## Crystals of space group P3m1: calculated bulk modulus, mean nearest-neighbour distance and elastic constant C13

The bulk modulus, mean nearest-neighbour distance and elastic constant C13 shown here for 13 crystals of space group P3m1 were obtained by calculation, with LDA as the method and CP2K as the program.

```
crystal,bulk modulus (GPa),mean nearest-neighbour distance (Å),C13 (GPa)
In4TeSeS2,31,2.62,16.86
TiSnSe4,36,2.61,15.04
Sn2Se3S,39,2.66,21.57
Ge2SnTe3,42,2.88,26.24
HgZnTe2,49,2.67,31.84
Cd2TeSe,49,2.66,34.89
GaInSb2,50,2.69,25.21
Ge2SnSe3,51,2.71,34.38
Al3Bi2As,53,2.57,27.27
Ge2SnS3,54,2.60,38.22
Al2GaSb3,56,2.63,28.60
AlInSbAs,58,2.54,29.36
Zn2HgSeS2,73,2.37,50.17
```

The bulk modulus and the elastic constant C13 tend to move together. A higher bulk modulus usually comes with a higher elastic constant C13, but not in every case. Al2GaSb3 does not fit this tendency: its bulk modulus is higher than that of Cd2TeSe (56 GPa against 49 GPa), yet its elastic constant C13 is lower (28.60 GPa against 34.89 GPa).